# Calculated mean nearest-neighbour distance and surface energy of films with (10-11) faces

Each row of the table is one of 7 films with (10-11) faces. The columns give the mean nearest-neighbour distance and surface energy. All entries were obtained with SevenNet-0 in SevenNet.

```
crystal          crystal structure    film  mean nearest-neighbour distance (Å)  surface energy (J/m²)
TaN(10-11)                   P-62m   9.7 Å                                2.056                    1.5
Ta2VN3(10-11)                P-62m   9.6 Å                                1.955                    1.2
Hf2CN4(10-11)                P-3m1   5.7 Å                                1.713                    0.8
CaSi2(10-11)                  R-3m  16.1 Å                                2.627                    0.7
LaAl2Pb2(10-11)              P-3m1   3.6 Å                                2.914                    0.6
CaMg2Sb2(10-11)              P-3m1  14.2 Å                                2.907                    0.5
Bi(10-11)                     R-3m  18.9 Å                                3.098                    0.2
```

Where the surface energy is higher, the mean nearest-neighbour distance is mostly smaller. An exception appears with TaN(10-11) and Hf2CN4(10-11). With 1.5 J/m², TaN(10-11) has the higher surface energy, while Hf2CN4(10-11) has 0.8 J/m². The mean nearest-neighbour distance of TaN(10-11), 2.056 Å, is larger than the 1.713 Å of Hf2CN4(10-11). No crystal in the table exceeds the surface energy of TaN(10-11), which is 1.5 J/m². None falls below that of Bi(10-11), which is 0.2 J/m². The 3 crystals that contain nitrogen have a mean surface energy of 1.2 J/m². The others have a mean of 0.5 J/m².